Calculated values of the volume per atom and lattice parameter c are reported here for 6 crystals of space group Pnc2. All calculations were carried out in LAMMPS at the rigid-ion Morse level.

| crystal | volume per atom (Å³) | c (Å) |
|---|---|---|
| ZrSnO4 | 12.25 | 5.772 |
| ZrTiO4 | 11.55 | 5.686 |
| TiSnO4 | 11.14 | 5.630 |
| GeSnO4 | 10.63 | 5.555 |
| SnSiO4 | 10.52 | 5.722 |
| TiGeO4 | 9.88 | 5.435 |

The smallest lattice parameter c was calculated for TiGeO4 and the largest for ZrSnO4, with values of 5.435 Å and 5.772 Å respectively. Crystals with a larger lattice parameter c tend to have a larger volume per atom as well. This tendency is not followed by SnSiO4 and TiSnO4. Although SnSiO4 has the larger lattice parameter c (5.722 Å, compared with 5.630 Å for TiSnO4), its volume per atom of 10.52 Å³ is smaller than the 11.14 Å³ of TiSnO4.